**Crystals of space group Pmn2_1 compared by lattice parameter a and density**

Below are 11 crystals of space group Pmn2_1. For each, the table gives lattice parameter a and density, calculated with rev-vdW-DF2 in Quantum ESPRESSO.

| crystal | a (Å) | density (g/cm³) |
|---|---|---|
| NbNCl | 3.1270 | 4.159 |
| Ge2SeS | 3.7924 | 4.779 |
| SnS | 4.1195 | 5.027 |
| MoTeO6 | 3.7792 | 5.409 |
| Sn2AsF | 3.9913 | 5.410 |
| In2TeSe | 4.2147 | 5.476 |
| WSnS4 | 3.4536 | 5.519 |
| Sn2AsBr | 4.1803 | 5.538 |
| GeSnSe2 | 4.0290 | 5.719 |
| Sn2TeSe | 4.3325 | 6.162 |
| Pb2TeSe | 4.4870 | 8.005 |

Pb2TeSe has the highest density in the table, at 8.005 g/cm³. NbNCl has the lowest density, at 4.159 g/cm³. In most cases, the density is higher when the lattice parameter a is larger. This is a tendency, not a law. One exception is SnS compared with WSnS4. The lattice parameter a of SnS is larger (4.1195 Å against 3.4536 Å). Its density, 5.027 g/cm³, is still lower than the 5.519 g/cm³ of WSnS4. The 4 crystals that contain tellurium have a mean density of 6.263 g/cm³. The others average 5.164 g/cm³.